Calculated band gap and lattice parameter a of crystals of space group P6_3mc

Calculations with PBEsol+D3 in GPAW yielded the band gap and lattice parameter a of 6 crystals of space group P6_3mc, which are listed below. The mean atomic mass listed in the table follows from the composition and requires no calculation.

| crystal | band gap (eV) | a (Å) | mean atomic mass (u) |
|---|---|---|---|
| SiC | 2.1 | 3.0783 | 20.05 |
| Ga2SeS | 1.1 | 3.6590 | 62.62 |
| ZnS | 2.2 | 3.7532 | 48.72 |
| CdS | 1.1 | 4.0826 | 72.23 |
| ZnTe | 1.4 | 4.2407 | 96.49 |
| H4NF | 6.3 | 4.3534 | 6.17 |

- Averaged over the 3 crystals that contain sulfur, the band gap is 1.5 eV, and over the others 3.3 eV.
- The band gap tends to be smaller where the mean atomic mass is higher, although the trend is not strict.
- An exception is ZnTe: its mean atomic mass (96.49 u) is higher than that of Ga2SeS (62.62 u), yet its band gap (1.4 eV) is larger than that of Ga2SeS (1.1 eV).

It is well established that PBEsol+D3 tends to underestimate band gaps relative to measurement.